The maximum zone-centre phonon frequency without LO shift, lattice parameter c and elastic constant C44 of 7 crystals of space group P4/mmm that contain nitrogen were computed with PBE. GPAW 26.7.0 was used for all runs, and the table shows the results.

```
crystal  max. phonon at Γ, no LO shift (cm⁻¹)   c (Å)  C44 (GPa)
ZrHfN2                                    493  4.5633      118.8
ScInN2                                    496  4.6459      126.4
HfTiN2                                    560  4.4157      135.5
ZrTiN2                                    550  4.4294      136.6
YScN2                                     514  4.7124      140.4
YAlN2                                     594  4.5839      145.2
ScAlN2                                    619  4.3444      197.9
```

The highest maximum zone-centre phonon frequency without LO shift belongs to ScAlN2, at 619 cm⁻¹. The lowest belongs to ZrHfN2, at 493 cm⁻¹. In general, a higher maximum zone-centre phonon frequency without LO shift goes with a higher elastic constant C44. HfTiN2 and YScN2 go against this. HfTiN2 has a higher maximum zone-centre phonon frequency without LO shift (560 cm⁻¹ against 514 cm⁻¹), yet its elastic constant C44 is lower (135.5 GPa against 140.4 GPa).